## Calculated net spin moment per atom and band gap of crystals that contain oxygen

The following table holds calculated net spin moment per atom and band gap for 11 crystals that contain oxygen. The calculations used LDA+U and were run in VASP. The structures entering these calculations are those obtained earlier by relaxation with r2SCAN.

```
crystal           structure  net moment per atom (μB)  band gap (eV)
NbCrO4                I-4m2                     0.500            0.7
TiNiO3                  R-3                     0.400            2.5
Sr2FeWO6              Fm-3m                     0.400            0.0
Sr2CoWO6              Fm-3m                     0.300            0.0
Nb3VO8                 Cmmm                     0.261            0.0
V2WMoO10                P-4                     0.143            1.4
Ca2TiVO6             P4/mmm                     0.100            0.0
Sr2TiRuO6            P4/mmm                     0.017            0.0
NiRh2O4              spinel                     0.000            0.0
MnRh2O4              spinel                     0.000            0.8
CaMnO3     cubic perovskite                     0.000            0.6
```

Between band gap and net spin moment per atom, the values in the table reveal no clear connection.